# Calculated electron affinity and ionisation energy for films with (001) faces

Calculated with r2SCAN+rVV10 in VASP 6.6.1: electron affinity and ionisation energy of 19 films with (001) faces. The crystal structures were relaxed beforehand with PBEsol.

| crystal | crystal structure | film | electron affinity (eV) | ionisation energy (eV) |
|---|---|---|---|---|
| CrO2(001) | – | 7 Å, O at the surface | 6.33 | 6.44 |
| TaSeN(001) | P2_1/c | 8.4 Å | 5.79 | 5.83 |
| PdSbSe(001) | P2_13 | 6.3 Å | 4.83 | 4.91 |
| Fe3NiSi4(001) | – | 9 Å, Ni at the surface | 4.64 | 4.76 |
| Bi2O3(001) | P-42_1c | 8.3 Å | 4.38 | 6.51 |
| TiO2(001) | C2/m | 12.5 Å | 4.26 | 7.26 |
| CsI3(001) | Pnma | 10.1 Å | 4.01 | 6.16 |
| Li3Ag2I5(001) | – | 15 Å, Ag at the surface | 3.86 | 5.19 |
| PrAs(001) | rock salt | 5.9 Å | 3.86 | 3.98 |
| LuNbO4(001) | P2/c | 10.4 Å | 3.82 | 7.59 |
| Ge(001) | diamond | 7.1 Å, H-capped | 3.29 | 5.11 |
| PbS(001) | rock salt | 17.7 Å | 3.27 | 4.51 |
| Al2Ge2O7(001) | C2/c | 4.6 Å | 3.03 | 6.96 |
| HfSO(001) | P2_13 | 11.3 Å | 2.82 | 5.29 |
| RbSO2F(001) | P2_1/m | 20.4 Å | 2.12 | 6.56 |
| Sc2Al3N5(001) | – | 10 Å, Sc at the surface | 1.80 | 2.62 |
| Al3In2N5(001) | – | 10 Å, In at the surface | 1.56 | 1.99 |
| LaTaO4(001) | P2_1/c | 3.8 Å | 1.44 | 6.16 |
| LiI(001) | – | 15 Å, Li at the surface | 1.21 | 6.26 |

CrO2(001) has the largest electron affinity in the table, 6.33 eV. LiI(001) has the smallest, 1.21 eV. Across these crystals, electron affinity does not follow ionisation energy in any clear way. Compare Bi2O3(001) (ionisation energy 6.51 eV, electron affinity 4.38 eV) with RbSO2F(001) (ionisation energy 6.56 eV, electron affinity 2.12 eV). Close in the first, clearly apart in the second.